Computed density, density of states near the Fermi level and formation energy for crystals that contain zirconium

In the unnamed code, with HSE06, the density, density of states near the Fermi level and formation energy were calculated for 19 crystals that contain zirconium, and the table reports the results. From the formula alone follows the mean atomic mass, which is therefore not a calculated quantity.

```
crystal	density (g/cm³)	DOS within 0.2 eV of the Fermi level (states/eV per atom)	mean atomic mass (u)	formation energy (eV/atom)
ZrTa2MoSi2 (Fmm2)	10.30	0.439	100.87	-0.59
Zr3Sn (Pm-3n)	7.32	1.162	98.10	-0.38
ZrW2MoN2 (Amm2)	12.42	0.364	97.14	-0.36
ZrVW2N2 (Amm2)	11.89	0.416	89.64	-0.52
ZrTiW2N2 (Amm2)	11.43	0.532	89.13	-0.65
ZrNi2Sn (P6_3/mmc)	8.64	0.516	81.83	-0.58
ZrHf2C3 (I4/mmm)	10.61	0.090	80.71	-1.04
ZrTaAlC (P6_3mc)	8.31	0.263	77.79	-0.75
ZrGa2 (Cmcm)	6.96	0.491	76.89	-0.51
ZrHfN2 (R-3m)	10.54	0.281	74.43	-1.81
ZrCu2 (Cmcm)	7.62	0.724	72.77	-0.01
Zr3N (P6_322)	6.59	0.270	71.92	-1.03
ZrTaNb2N4 (P3m1)	9.92	0.155	64.25	-1.37
Zr3HfCN3 (Pm-3m)	8.73	0.233	63.27	-1.66
ZrHfTiN3 (Imm2)	9.04	0.313	59.93	-1.78
ZrHfTi2N4 (Pmm2)	8.30	0.197	52.68	-1.70
Zr5C2N3 (P-6m2)	6.86	0.315	52.22	-0.96
Zr4C3O (R-3m)	6.79	0.274	52.12	-1.47
ZrV3C4 (Pm-3m)	6.21	0.404	36.51	-0.47
```

The density of states near the Fermi level and the formation energy tend to rise together: crystals with a higher density of states near the Fermi level mostly show a higher formation energy. An exception is ZrTiW2N2 against ZrW2MoN2: ZrTiW2N2 has the higher density of states near the Fermi level of the two (0.532 states/eV per atom against 0.364 states/eV per atom), yet its formation energy of −0.65 eV/atom is lower than that of ZrW2MoN2 (−0.36 eV/atom). Among these crystals, Zr3Sn has the highest density of states near the Fermi level, at 1.162 states/eV per atom, while ZrHf2C3 has the lowest, at 0.090 states/eV per atom.